This table holds calculated density and lattice parameter a for 16 crystals of the CsCl type. The method is LDA, and the program is GPAW 26.7.0. Mean atomic mass comes straight from the formula, not from the calculations.

```
crystal,density (g/cm³),a (Å),mean atomic mass (u)
LiF,2.88,2.4652,12.97
AlO,3.57,2.7134,21.49
NaCl,2.52,3.3752,29.22
BAs,5.93,2.8848,42.87
LiPd,7.62,2.9126,56.68
TiSe,6.88,3.1282,63.42
AlRu,8.23,2.9553,64.03
SmO,10.38,2.9849,83.18
LiHg,10.32,3.2198,103.77
InPd,11.09,3.2118,110.62
TiPt,13.35,3.1148,121.47
CsI,5.02,4.4127,129.91
ZrOs,14.05,3.2162,140.73
TaRu,15.51,3.1145,141.01
YHg,10.07,3.6278,144.75
PbTe,9.62,3.8657,167.40
```

Crystals with a higher density mostly have a higher mean atomic mass too. Compare TiPt and PbTe. The density of TiPt is higher, 13.35 g/cm³ against 9.62 g/cm³, but its mean atomic mass is lower: 121.47 u against 167.40 u. PbTe is less dense than TiPt despite its heavier atoms. The whole effect comes from the volume per atom, 28.9 Å³ for PbTe and 15.1 Å³ for TiPt, because density is mean atomic mass over that volume. The density ranges from 2.52 g/cm³ for NaCl up to 15.51 g/cm³ for TaRu.

LDA tends to give slightly smaller volumes than measured. The densities are then slightly too high.